We calculate the density of states near the Fermi level, work function and surface energy of 11 films that contain gold. We use r2SCAN and run the calculations in VASP. The table below shows the results.

| crystal | crystal structure | film | DOS within 0.2 eV of the Fermi level (states/eV per atom) | work function (eV) | surface energy (J/m²) |
|---|---|---|---|---|---|
| AuO(001) | C2/c | 10.2 Å | 0.700 | 5.94 | 1.2 |
| InAuO2(10-10) | R-3m | 5.7 Å | 0.624 | 5.87 | 1.4 |
| AgAu2Pt3(100) | C2 | 9.3 Å | 0.741 | 5.45 | 1.2 |
| AuW(110) | CsCl type | 9.0 Å | 1.106 | 5.04 | 0.6 |
| NiAuSn(001) | I4/mmm | 12.5 Å | 0.668 | 4.51 | 0.7 |
| ZrAu2(110) | I4/mmm | 7.5 Å | 0.536 | 4.40 | 1.2 |
| AuSn4(110) | Ccce | 8.6 Å | 0.441 | 4.21 | 0.4 |
| LaCuAuGe2(100) | I-4m2 | 6.4 Å | 0.522 | 3.94 | 1.3 |
| V8Au(101) | I4/mmm | 5.8 Å | 1.474 | 3.87 | 2.7 |
| Nb8Au(100) | I4/mmm | 14.5 Å | 1.060 | 3.79 | 2.9 |
| LaAu2(10-11) | P6/mmm | 10.8 Å | 0.739 | 3.22 | 0.8 |

The work function of AuO(001) is 5.94 eV. This is the largest value here. The smallest value belongs to LaAu2(10-11), at 3.22 eV. The work function neither rises nor falls in any clear way with the surface energy here.